Here is a table of 18 crystals that contain aluminium with their minimum direct gap, effective electron mass and effective hole mass, all calculated with r2SCAN in VASP 6.6.1. The atomic positions and cell shapes were taken from a prior PBE relaxation.

| crystal | minimum direct gap (eV) | electron mass (mₑ) | hole mass (mₑ) |
|---|---|---|---|
| Hf2VAlO8 (I-4) | 2.0 | 3.0 | 3.02 |
| Sc5AlN6 (P31m) | 1.1 | 0.5 | 0.39 |
| AlGaO3 (R3c) | 4.4 | 0.3 | 1.50 |
| Al4As3P (R3m) | 2.5 | 0.3 | 0.29 |
| GaAl3N4 (P3m1) | 3.7 | 0.3 | 0.71 |
| Y3Al3In2N8 (Cm) | 1.9 | 0.3 | 1.64 |
| Al3In2BN6 (P3m1) | 0.5 | 0.3 | 0.65 |
| YAl2Ga3N6 (Cm) | 2.6 | 0.2 | 1.16 |
| Al2Ga2BP5 (R3m) | 1.0 | 0.2 | 0.29 |
| Al3Ga4InN8 (Cm) | 2.2 | 0.2 | 0.71 |
| AlInS3 (P6_3/mmc) | 1.6 | 0.2 | 0.92 |
| Al2SbAs (P3m1) | 0.7 | 0.1 | 0.25 |
| AlIn3P4 (P-43m) | 1.5 | 0.1 | 0.25 |
| Al4Ga3As7 (R3m) | 1.2 | 0.1 | 0.20 |
| Al3Ga2SbAs4 (R3m) | 0.3 | 0.1 | 0.18 |
| AlIn4As2P3 (R3m) | 0.7 | 0.1 | 0.17 |
| AlInAs2 (R3m) | 0.8 | 0.1 | 0.14 |
| Ga3AlAs4 (Amm2) | 0.8 | 0.1 | 0.12 |

Of all the entries, AlGaO3 comes out with the largest minimum direct gap (4.4 eV) and Al3Ga2SbAs4 with the smallest (0.3 eV). The minimum direct gap and the effective hole mass broadly move together here. A larger minimum direct gap usually means a larger effective hole mass, though not in every case.

The trend does not hold everywhere. Al4Ga3As7 has a larger minimum direct gap than Al3In2BN6 (1.2 eV vs. 0.5 eV), and still its effective hole mass (0.20 mₑ) is smaller than that of Al3In2BN6 (0.65 mₑ). Splitting the table helps here: the 7 crystals that contain arsenic average 1.0 eV in minimum direct gap, the others 2.0 eV.